# Density, mean nearest-neighbour distance and band gap of crystals of space group P2_1/m

Each of the 11 crystals of space group P2_1/m in this table has its density, mean nearest-neighbour distance and band gap given, calculated with HSE06+D3 in VASP. A calculation of this kind does not settle whether each crystal can be made. Several may exist only on paper.

\begin{tabular}{lrrr}
\hline
crystal & density (g/cm³) & mean nearest-neighbour distance (Å) & band gap (eV) \\
\hline
HfS3 & 5.542 & 2.312 & 1.9 \\
GeH9C3Cl & 1.589 & 1.230 & 6.8 \\
AgCSN & 3.679 & 1.608 & 3.2 \\
ZrS3 & 3.687 & 2.321 & 2.0 \\
SnH9C3I & 2.432 & 1.283 & 5.1 \\
TiS3 & 3.241 & 2.226 & 1.1 \\
SnH9C3Br & 2.259 & 1.269 & 5.7 \\
ZrSe3 & 5.625 & 2.527 & 1.2 \\
SnH9C3Cl & 1.953 & 1.257 & 6.0 \\
PbH9C3Cl & 2.840 & 1.273 & 5.1 \\
HfSe3 & 7.273 & 2.518 & 1.1 \\
\hline
\end{tabular}

The mean nearest-neighbour distance ranges from 1.230 Å for GeH9C3Cl up to 2.527 Å for ZrSe3. Crystals with a higher density mostly have a larger mean nearest-neighbour distance too. HfS3 and ZrS3 go against this. HfS3 has the higher density, 5.542 g/cm³ to 3.687 g/cm³, while its mean nearest-neighbour distance of 2.312 Å is smaller than the 2.321 Å of ZrS3. Swapping one element for the next one down its group raises the mean nearest-neighbour distance each time: SnH9C3Cl 1.257 Å, SnH9C3Br 1.269 Å, SnH9C3I 1.283 Å.